**The formation energy, mean nearest-neighbour distance and density of crystals of space group I4/mmm that contain fluorine**

Calculations with SevenNet-l3i5 in SevenNet provide the formation energy, mean nearest-neighbour distance and density of 10 crystals of space group I4/mmm that contain fluorine, which are set out in the table below. It should be kept in mind that the mean atomic mass is determined by the formula and is not an outcome of the calculations.

```
crystal       mean atomic mass (u)  formation energy (eV/atom)  mean nearest-neighbour distance (Å)  density (g/cm³)
Al2ClF5                         23                      -3.119                                 1.88            2.816
K2MgF4                          25                      -3.182                                 2.21            2.731
Cs2CuF4                         58                      -2.286                                 2.32            4.846
Sr2Ti2P2OF2                     43                      -2.404                                 2.38            4.094
Sr2Ti2As2OF2                    53                      -2.411                                 2.40            4.851
Sr2Ti2Sb2OF2                    63                      -2.267                                 2.44            5.213
Sr2Ti2Bi2OF2                    83                      -2.149                                 2.46            6.589
Cs2AgF4                         64                      -2.147                                 2.47            4.827
Cs2CdF4                         65                      -2.572                                 2.48            4.840
Cs2RbF3                         68                      -2.681                                 2.92            4.153
```

The formation energy and the density broadly move together in this set, so that crystals with a higher formation energy mostly show a higher density as well. An exception can be seen in Cs2AgF4 compared with Sr2Ti2As2OF2, since Cs2AgF4 has a higher formation energy (-2.147 eV/atom as opposed to -2.411 eV/atom) but a lower density (4.827 g/cm³ as opposed to 4.851 g/cm³). Another case runs against the trend. Although the formation energy of Sr2Ti2P2OF2 is higher than that of Cs2CdF4 (-2.404 eV/atom versus -2.572 eV/atom), the density of Sr2Ti2P2OF2 is lower, at 4.094 g/cm³ compared with 4.840 g/cm³. A steady rise in the density is found along Sr2Ti2P2OF2 4.094 g/cm³, Sr2Ti2As2OF2 4.851 g/cm³, Sr2Ti2Sb2OF2 5.213 g/cm³, Sr2Ti2Bi2OF2 6.589 g/cm³, where one element is exchanged for the next one down its group. Averaging the density separately gives 5.187 g/cm³ for the 4 crystals that contain oxygen and 4.035 g/cm³ for the rest of the table. Sr2Ti2Bi2OF2 and Cs2AgF4 share almost the same formation energy (-2.149 eV/atom as against -2.147 eV/atom), and yet the density of Sr2Ti2Bi2OF2, 6.589 g/cm³, stands clearly apart from the 4.827 g/cm³ of Cs2AgF4.